The table lists the calculated Poisson's ratio, elastic constant C12, elastic constant C13 and transverse speed of sound of 17 crystals of space group R3m that contain germanium, obtained with PET-OMat-S in UPET 0.3.1.

| crystal | Poisson's ratio | C12 (GPa) | C13 (GPa) | transverse speed of sound (km/s) |
|---|---|---|---|---|
| Si3Ge3SnC | 0.26 | 50 | 36 | 3.20 |
| ZrHf2Ge2O10 | 0.36 | 168 | 201 | 2.95 |
| GeSe | 0.25 | 22 | 25 | 2.02 |
| Si13Ge | 0.22 | 46 | 37 | 4.83 |
| GeSnTeS | 0.26 | 22 | 21 | 1.79 |
| Si7Ge3 | 0.21 | 41 | 31 | 4.19 |
| Ti2Pt2SiGe | 0.33 | 118 | 104 | 2.60 |
| Zn2CuAuGe2 | 0.41 | 72 | 74 | 1.39 |
| CoNiSi2Ge2 | 0.38 | 112 | 114 | 2.41 |
| LiFe3Co3SiGe3 | 0.28 | 110 | 69 | 3.19 |
| Zn2NiAuGe2 | 0.41 | 77 | 79 | 1.47 |
| CuGeAsSe | 0.31 | 46 | 34 | 2.25 |
| Si3Ge4Sn3 | 0.23 | 30 | 25 | 2.76 |
| SiGePbC | 0.28 | 47 | 28 | 2.38 |
| CuGeTeS | 0.38 | 63 | 52 | 1.70 |
| Ge3Sn2Pb2C | 0.30 | 33 | 25 | 1.81 |
| Ge3C | 0.26 | 44 | 53 | 2.92 |

Crystals that contain tin (4 in the table) average 34 GPa in elastic constant C12, the others 74 GPa. As a tendency, a higher elastic constant C13 is found together with a higher elastic constant C12. One exception is Si3Ge3SnC, whose elastic constant C12 (50 GPa) is higher than that of Ge3C (44 GPa) while its elastic constant C13 (36 GPa) is lower than that of Ge3C (53 GPa).